Below: band gap, surface energy and ionisation energy for 10 films that contain nitrogen, as calculated with PBE in VASP.

```
crystal,crystal structure,film,band gap (eV),surface energy (J/m²),ionisation energy (eV)
NbNO(001),P2_1/c,7.7 Å,1.72,1.24,6.634
NaNO2(010),Imm2,13.7 Å,1.93,0.31,6.277
Al5P4N(100),Imm2,3.7 Å,2.15,0.62,5.938
GaN(110),zinc blende,11.3 Å,1.41,1.71,5.734
Ga2InN3(010),Cm,10.0 Å,0.82,1.40,5.273
AlBN2(010),Cm,5.3 Å,1.89,1.66,5.021
AlN(10-10),P6_3/mmc,8.6 Å,1.77,1.85,4.790
Sc2GaN3(10-10),P-3m1,10.9 Å,1.06,2.56,4.325
YSc2In2N5(110),C2/m,9.4 Å,0.65,1.80,3.959
YSc4N5(100),C2/m,14.1 Å,0.31,2.80,3.812
```

Of the crystals in the table, NbNO(001) had the highest ionisation energy (6.634 eV) and YSc4N5(100) the lowest ionisation energy (3.812 eV). The table showed a tendency for the surface energy to be lower in crystals whose ionisation energy was higher. NbNO(001) and NaNO2(010) were one exception. Although NbNO(001) had the higher ionisation energy (6.634 eV, against 6.277 eV for NaNO2(010)), its surface energy of 1.24 J/m² was higher than the 0.31 J/m² of NaNO2(010). The mean ionisation energy was 4.032 eV among the 3 crystals that contain scandium and 5.667 eV among the rest.